HSEsol calculations performed in VASP 6.6.1 provide the band gaps of the 7 crystals of space group P6_3mc collected here. The crystal structures used here had previously been relaxed with PBE. The mean atomic mass listed in the table is obtained from the formula and does not depend on the calculations.

| crystal | mean atomic mass (u) | band gap (eV) |
|---|---|---|
| ZnS | 49 | 3.2 |
| Si2GeC3 | 27 | 2.8 |
| SnC | 65 | 1.5 |
| MgHgTe2 | 120 | 0.8 |
| SiGe3 | 61 | 0.7 |
| HgZnTe2 | 130 | 0.6 |
| HgCdTe2 | 142 | 0.4 |

Mean atomic mass and band gap are negatively correlated in this set: crystals whose mean atomic mass is higher mostly have a smaller band gap. One exception concerns ZnS and Si2GeC3. The mean atomic mass is higher for ZnS (49 u) than for Si2GeC3 (27 u), whereas the band gap is larger for ZnS (3.2 eV) than for Si2GeC3 (2.8 eV).

Averaged over the 3 crystals that contain tellurium, the band gap is 0.6 eV. For the remaining crystals the mean is 2.0 eV. The band gap ranges from 0.4 eV for HgCdTe2 to 3.2 eV for ZnS.